### Log entry: volume per atom and density of crystals of space group P3m1

For 10 crystals of space group P3m1 I ran rev-vdW-DF2 calculations in VASP to get the volume per atom and density. The values are in the table. Mean atomic masses follow from the formulas alone.

\begin{tabular}{lrrr}
\hline
crystal & volume per atom (Å³) & density (g/cm³) & mean atomic mass (u) \\
\hline
NbMoTe3Se & 24.8 & 7.3 & 108.44 \\
Hf3WTe6Se2 & 27.4 & 8.3 & 136.90 \\
ScGaGe2S5 & 19.9 & 3.9 & 46.69 \\
Hf2Si6Ge3C5 & 14.5 & 5.7 & 50.21 \\
PtWSe2S2 & 20.2 & 8.2 & 100.16 \\
PN2Cl & 11.3 & 3.5 & 23.61 \\
Mo4Te5SeS2 & 22.7 & 7.1 & 97.07 \\
Zr2Mo2Te5Se3 & 25.6 & 6.8 & 104.11 \\
WSn4Se8S2 & 24.5 & 6.1 & 90.30 \\
PtMoTe3Se & 24.3 & 8.6 & 125.47 \\
\hline
\end{tabular}

Crystals with a higher mean atomic mass mostly have a larger volume per atom as well, though not in every case. I note PtWSe2S2 as an exception. Against WSn4Se8S2, it has the higher mean atomic mass (100.16 u against 90.30 u), while its volume per atom is smaller (20.2 Å³ against 24.5 Å³). The same kind of break shows up for PtMoTe3Se and Zr2Mo2Te5Se3. With 125.47 u, PtMoTe3Se has a higher mean atomic mass than Zr2Mo2Te5Se3 with 104.11 u, but PtMoTe3Se ends up with the smaller volume per atom, 24.3 Å³ versus 25.6 Å³.